## Films with (111) faces compared by mean nearest-neighbour distance and surface energy

SevenNet calculations at the SevenNet-0 level gave the mean nearest-neighbour distance and surface energy of the 13 films with (111) faces listed here.

| crystal | crystal structure | film | mean nearest-neighbour distance (Å) | surface energy (J/m²) |
|---|---|---|---|---|
| Fe3Pt(111) | Cu3Au type | 8.6 Å | 2.51 | 1.4 |
| CoCu3(111) | Cu3Au type | 4.1 Å | 2.54 | 1.5 |
| Cu(111) | fcc | 10.5 Å | 2.55 | 1.3 |
| Cu3Au(111) | Cu3Au type | 4.3 Å | 2.59 | 1.0 |
| Al(111) | fcc | 20.9 Å | 2.84 | 0.6 |
| In8Ag3Au(111) | Pm-3m | 3.8 Å | 2.87 | 0.4 |
| Mg3Pd(111) | Cu3Au type | 4.8 Å | 2.89 | 0.8 |
| LaPd3(111) | Cu3Au type | 7.3 Å | 2.90 | 0.9 |
| Mg2Sn(111) | antifluorite | 11.8 Å | 2.90 | 0.5 |
| Au(111) | fcc | 7.1 Å | 2.95 | 0.7 |
| LaIn3(111) | Cu3Au type | 5.5 Å | 3.23 | 0.5 |
| LaPb3(111) | Cu3Au type | 8.6 Å | 3.28 | 0.4 |
| La3In(111) | Cu3Au type | 14.7 Å | 3.51 | 0.5 |

The surface energy tends to be lower where the mean nearest-neighbour distance is larger. One exception: Au(111) has a larger mean nearest-neighbour distance than In8Ag3Au(111) (2.95 Å against 2.87 Å), while its surface energy is higher (0.7 J/m² against 0.4 J/m²). LaPd3(111) and Al(111) also deviate. The mean nearest-neighbour distance of LaPd3(111) is larger (2.90 Å against 2.84 Å), but its surface energy, 0.9 J/m², is higher than the 0.6 J/m² of Al(111). The surface energy of In8Ag3Au(111) is 0.4 J/m², that of LaPd3(111) 0.9 J/m², although their mean nearest-neighbour distance is nearly the same (2.87 Å against 2.90 Å). La3In(111) has the largest mean nearest-neighbour distance in the table (3.51 Å), and Fe3Pt(111) has the smallest (2.51 Å).